Calculated densities of states near the Fermi level of crystals that contain gold

Calculations with r2SCAN, run in VASP, provide the densities of states near the Fermi level of the 8 crystals that contain gold below. The crystal structures come from an earlier relaxation with a different method, PBEsol. The formula gives the mean atomic mass directly. It is not an outcome of the calculations.

```
crystal      structure  DOS within 0.2 eV of the Fermi level (states/eV per atom)  mean atomic mass (u)
AuBiSeS            R3m                                                      0.148                129.25
In3Au3P2N2        P4mm                                                      0.246                102.53
In3Au3As2N2       P4mm                                                      0.274                111.32
Ag2AuSn2          Aea2                                                      0.282                130.03
In3Au3Sb2N2       P4mm                                                      0.369                120.69
In3Au3Bi2N2       P4mm                                                      0.395                138.13
In2AuSn2          Fmm2                                                      0.439                132.81
Ni2AuSbO4         P2/m                                                      0.519                 62.51
```

- The table reveals no clear link between the mean atomic mass and the density of states near the Fermi level.
- In the series In3Au3P2N2 0.246 states/eV per atom, In3Au3As2N2 0.274 states/eV per atom, In3Au3Sb2N2 0.369 states/eV per atom, In3Au3Bi2N2 0.395 states/eV per atom, one element moves down its group of the periodic table, and the density of states near the Fermi level rises at each step.
- No crystal here exceeds Ni2AuSbO4 in density of states near the Fermi level (0.519 states/eV per atom), and none falls below AuBiSeS (0.148 states/eV per atom).